For 13 films that contain lead, the table gives mean nearest-neighbour distance and surface energy. Everything in it was computed with PBEsol in Quantum ESPRESSO 7.5.

| crystal | crystal structure | film | mean nearest-neighbour distance (Å) | surface energy (J/m²) |
|---|---|---|---|---|
| YVPb2O6(010) | Amm2 | 9.3 Å | 1.9731 | 0.66 |
| Pb2TeS(11-20) | R-3m | 6.5 Å | 2.9440 | 0.55 |
| RhPbBi(010) | Ima2 | 6.7 Å | 2.7004 | 0.49 |
| Pb4SeS3(10-10) | R-3m | 6.1 Å | 2.7088 | 0.48 |
| MgPb2(11-20) | P-6m2 | 6.9 Å | 3.0916 | 0.45 |
| PtPb4(100) | P4/nbm | 6.7 Å | 2.8503 | 0.39 |
| Pb2TeSe(100) | C2/m | 14.5 Å | 2.9766 | 0.39 |
| ZnPbS2(11-20) | R3m | 5.8 Å | 2.3831 | 0.36 |
| SnPb4Se5(11-20) | R-3m | 8.6 Å | 2.8262 | 0.35 |
| Pb5Te2S3(11-20) | R-3m | 8.6 Å | 2.8210 | 0.32 |
| CdPbTe2(11-20) | R-3m | 8.8 Å | 2.8630 | 0.30 |
| PbS(001) | rock salt | 5.9 Å | 2.6704 | 0.18 |
| PbI2(001) | rutile | 9.5 Å | 3.0114 | 0.16 |

In this set, knowing the surface energy doesn't tell you much about the mean nearest-neighbour distance. Of all the crystals listed, MgPb2(11-20) has the largest mean nearest-neighbour distance and YVPb2O6(010) the smallest mean nearest-neighbour distance: 3.0916 Å and 1.9731 Å, respectively.